The following values are calculated, not measured: minimum direct gaps for 18 crystals that contain gallium, obtained with optB88-vdW in CP2K 2026.2. These values refer to structures relaxed beforehand with r2SCAN. The mean atomic mass follows from the formula alone and was not calculated.

```
crystal            minimum direct gap (eV)  mean atomic mass (u)
ScGaSiGeO7 (P1)                        4.0                    30
GaHO2 (Pmn2_1)                         3.4                    26
GaB4N5 (R3m)                           3.0                    18
Al5GaP6 (Cm)                           2.1                    33
GaCuO2 (R-3m)                          1.9                    41
GaN (P4_2/mnm)                         1.9                    42
AlGa4P5 (R3m)                          1.7                    46
GaN (zinc blende)                      1.7                    42
Al4GaAs5 (Cm)                          1.7                    55
Al2GaAsP2 (P3m1)                       1.6                    43
Al5GaAs6 (Cm)                          1.5                    55
AlGa5As4P2 (Pmm2)                      1.0                    61
Ga2InP3 (P3m1)                         0.8                    58
Al2GaIn5Te8 (C2)                       0.8                   107
Ga3In2P5 (R3m)                         0.7                    59
YGaIn4N6 (Cm)                          0.7                    58
GaInN2 (R-3m)                          0.5                    53
Al2GaP2N (P3m1)                        0.2                    33
```

There is a general tendency for the minimum direct gap to be smaller in crystals whose mean atomic mass is higher, with some departures. Compare Al4GaAs5 with Al2GaP2N. The mean atomic mass is 55 u for Al4GaAs5 and 33 u for Al2GaP2N, so it is higher for Al4GaAs5, yet the minimum direct gap of Al4GaAs5, 1.7 eV, is larger than the 0.2 eV of Al2GaP2N. Al2GaP2N shows the smallest minimum direct gap (0.2 eV), and ScGaSiGeO7 the largest (4.0 eV).